Calculated formation energy, elastic constant C11 and volume per atom of crystals that contain tantalum

The table below gives the formation energy, elastic constant C11 and volume per atom of 10 crystals that contain tantalum, all calculated with PET-OMat-S in UPET 0.3.1.

| crystal | formation energy (eV/atom) | C11 (GPa) | volume per atom (Å³) |
|---|---|---|---|
| TaSi5C6 (P31m) | -0.079 | 390.7 | 11.08 |
| TiTa2Co8W (P3m1) | -0.185 | 374.3 | 12.36 |
| Ta2NbCo8Mo (P3m1) | -0.143 | 368.7 | 12.49 |
| LiTaN2 (R-3m) | -0.940 | 354.9 | 12.66 |
| ZrTaC (P3m1) | -0.589 | 327.6 | 15.46 |
| TaCo3 (Cu3Au type) | -0.242 | 324.0 | 12.01 |
| Ta2WMoP4 (P3m1) | -0.721 | 312.9 | 15.22 |
| TiTaRu2 (Heusler) | -0.538 | 308.7 | 15.29 |
| Ta2CoCuSn2 (P3m1) | 0.055 | 220.2 | 17.09 |
| TaGe2B (P3m1) | 0.347 | 145.9 | 17.45 |

There is a general tendency for the volume per atom to be smaller in crystals with a higher elastic constant C11. Compared with TaCo3, Ta2NbCo8Mo has the higher elastic constant C11 (368.7 GPa against 324.0 GPa) and yet the larger volume per atom (12.49 Å³ against 12.01 Å³).

ZrTaC and TaCo3 have almost the same elastic constant C11 (327.6 GPa and 324.0 GPa), but their volumes per atom differ clearly: 15.46 Å³ against 12.01 Å³. The elastic constant C11 ranges from 145.9 GPa for TaGe2B to 390.7 GPa for TaSi5C6.